Let us work through a set of 12 crystals of three elements. Their net spin moments per atom were calculated with Quantum ESPRESSO 7.5 at the WC level and are listed below. Keep in mind that the geometries come from an earlier relaxation with PBE. Note the difference in kind here: the mean atomic mass comes from the formula alone, not from the calculations.

| crystal | structure | net moment per atom (μB) | mean atomic mass (u) |
|---|---|---|---|
| MnPdSb | I-4m2 | 0.00 | 94.4 |
| CaCoO2 | P4/mmm | 0.51 | 32.8 |
| NbVO4 | P-4m2 | 0.33 | 34.6 |
| MnNiO3 | R-3 | 1.00 | 32.3 |
| Nb2CrN3 | Immm | 0.43 | 46.6 |
| MgMnS2 | Cm | 1.25 | 35.8 |
| MnHgTe2 | P-4m2 | 1.24 | 127.7 |
| VAsO4 | Cmcm | 0.33 | 31.6 |
| Cr2PI | Pmn2_1 | 0.00 | 65.5 |
| MnCdO2 | C2/m | 0.00 | 49.8 |
| Fe4PdRu | Cmme | 1.43 | 71.8 |
| Li2CuO2 | Immm | 0.00 | 21.9 |

The net spin moment per atom and the mean atomic mass do not seem to follow each other here in any clear way. Look at MgMnS2 next to MnHgTe2: a net spin moment per atom of 1.25 μB against 1.24 μB is hardly a difference, but a mean atomic mass of 35.8 u against 127.7 u clearly is.